Below you will find 9 crystals of two elements. Their Fermi velocity and density of states near the Fermi level were calculated with PBEsol, and Elk 10.4.9 was the program used. Unlike the other columns, the mean atomic mass comes from the formula alone, not from the calculations.

| crystal | structure | mean Fermi velocity (×10⁵ m/s) | mean atomic mass (u) | DOS within 0.2 eV of the Fermi level (states/eV per atom) |
|---|---|---|---|---|
| PtBi2 | CdI2 type | 8.7 | 204.3 | 0.6 |
| TaMo2 | I4/mmm | 8.0 | 124.3 | 0.4 |
| AlAu | Fd-3m | 7.9 | 112.0 | 0.5 |
| WMo3 | R-3m | 7.6 | 117.9 | 0.6 |
| PdTe2 | CdI2 type | 6.7 | 120.5 | 0.5 |
| NbPt2 | Immm | 6.3 | 161.0 | 0.5 |
| IrRu2 | CdI2 type | 6.0 | 131.5 | 0.9 |
| CrC | WC type | 3.8 | 32.0 | 0.3 |
| Zr3Ag | Cu3Au type | 2.8 | 95.4 | 1.3 |

The highest density of states near the Fermi level belongs to Zr3Ag, at 1.3 states/eV per atom. At the other end sits CrC, whose density of states near the Fermi level of 0.3 states/eV per atom is the lowest in the table. Next, look at Fermi velocity against density of states near the Fermi level. Here the values do not follow any clear pattern.